The table below lists the mean nearest-neighbour distance and density of 9 crystals that contain hafnium, as calculated with PBE in the unnamed code. PBE usually gives volumes slightly larger than measured, and hence densities that are slightly too low.

\begin{tabular}{lrrr}
\hline
crystal & structure & mean nearest-neighbour distance (Å) & density (g/cm³) \\
\hline
HfTi2TaNb2N6 & Pmm2 & 2.1711 & 9.45 \\
HfAu2 & I4/mmm & 2.9203 & 16.90 \\
HfTa4NbN6 & Cm & 2.1905 & 13.60 \\
HfTiZn2O6 & C2/m & 1.9565 & 5.92 \\
HfTiGe2O6 & P4/mmm & 2.1131 & 6.04 \\
HfTi2WO8 & Cmm2 & 1.9802 & 7.06 \\
Hf3NbO8 & Amm2 & 2.0541 & 9.29 \\
Hf2TiWC4 & C2/m & 2.2175 & 11.65 \\
Zr4HfTiN6 & Cm & 2.2451 & 8.00 \\
\hline
\end{tabular}

A tendency can be seen in the table: a larger mean nearest-neighbour distance mostly comes with a higher density. Not every pair follows this pattern. For Zr4HfTiN6 the mean nearest-neighbour distance is 2.2451 Å and for HfTi2TaNb2N6 it is 2.1711 Å, so Zr4HfTiN6 has the larger mean nearest-neighbour distance, yet the density of Zr4HfTiN6, 8.00 g/cm³, is lower than the 9.45 g/cm³ of HfTi2TaNb2N6. The mean nearest-neighbour distance is largest for HfAu2, at 2.9203 Å, and smallest for HfTiZn2O6, at 1.9565 Å.